**Computed density, Fermi velocity and mean nearest-neighbour distance for crystals of two elements**

The table below lists the density, Fermi velocity and mean nearest-neighbour distance of 11 crystals of two elements, all calculated with OFR2 in VASP 6.6.1.

```
crystal	structure	density (g/cm³)	mean Fermi velocity (×10⁵ m/s)	mean nearest-neighbour distance (Å)
MoB	Cmcm	8.6	5.850	2.0823
LaO2	I4/mmm	7.1	5.350	2.1268
WN	WC type	16.1	7.084	2.1925
GaCo	CsCl type	9.4	2.599	2.4521
TiS	NiAs type	4.5	2.665	2.4651
Zn2Si	antifluorite	5.4	10.032	2.5171
AlRu	CsCl type	8.1	5.664	2.5777
HfS	NiAs type	10.5	5.186	2.5941
BaSi2	CdI2 type	4.3	5.414	2.7147
AuSn	CsCl type	12.3	12.444	3.0226
ThBi	R-3m	12.1	5.231	3.3609
```

We find no clear relation between the density and the Fermi velocity in this table. Although their density is nearly identical, 12.3 g/cm³ for AuSn and 12.1 g/cm³ for ThBi, the two differ clearly in Fermi velocity, with 12.444 ×10⁵ m/s and 5.231 ×10⁵ m/s.